### Band gaps across crystals with the cubic perovskite structure

For this table we took 8 crystals with the cubic perovskite structure and ran TASK calculations in GPAW to get their band gaps. All the crystal structures had been relaxed beforehand with r2SCAN, and those were the structures the calculations used. The mean atomic mass column came from the formulas, not from the calculations.

| crystal | band gap (eV) | mean atomic mass (u) |
|---|---|---|
| CsCaBr3 | 6.52 | 82.5 |
| BaZrO3 | 4.40 | 55.3 |
| LiNbO3 | 2.56 | 29.6 |
| AgNbO3 | 2.14 | 49.8 |
| BaZrS3 | 1.22 | 64.9 |
| BaZrSe3 | 0.81 | 93.1 |
| CsGeI3 | 0.71 | 117.2 |
| BaGeO3 | 0.30 | 51.6 |

Looking down the band gap column, CsCaBr3 came out on top with 6.52 eV, while BaGeO3 was at the other end with 0.30 eV. Put side by side, mean atomic mass and band gap showed no clear relation for these crystals. Down the group, BaZrO3 4.40 eV, BaZrS3 1.22 eV, BaZrSe3 0.81 eV, each step gave a smaller value of band gap than the one before.